### Calculated density, lattice parameter a and density of states near the Fermi level of crystals of space group P4/mmm that contain nitrogen

Each row of the table corresponds to one of 8 crystals of space group P4/mmm that contain nitrogen and gives its density, lattice parameter a and density of states near the Fermi level. The values were calculated with LDA using CP2K 2026.2.

\begin{tabular}{lrrr}
\hline
crystal & density (g/cm³) & a (Å) & DOS within 0.2 eV of the Fermi level (states/eV per atom) \\
\hline
TiAlN2 & 4.907 & 2.892 & 0.25 \\
ScTiN2 & 5.084 & 3.037 & 0.28 \\
ZrCrN2 & 6.916 & 3.086 & 0.34 \\
Zr3TiN4 & 7.106 & 3.152 & 0.35 \\
ZrTiN2 & 6.633 & 3.098 & 0.40 \\
TiVCN & 5.834 & 2.941 & 0.51 \\
GaInSbN & 7.414 & 3.735 & 0.55 \\
V2CN & 6.316 & 2.874 & 0.61 \\
\hline
\end{tabular}

Across the table, crystals with a larger lattice parameter a tend to have a higher density as well, although the trend is not strict. An example that runs the other way is ScTiN2, whose lattice parameter a of 3.037 Å is larger than the 2.874 Å of V2CN, while its density, 5.084 g/cm³, is lower than the 6.316 g/cm³ found for V2CN.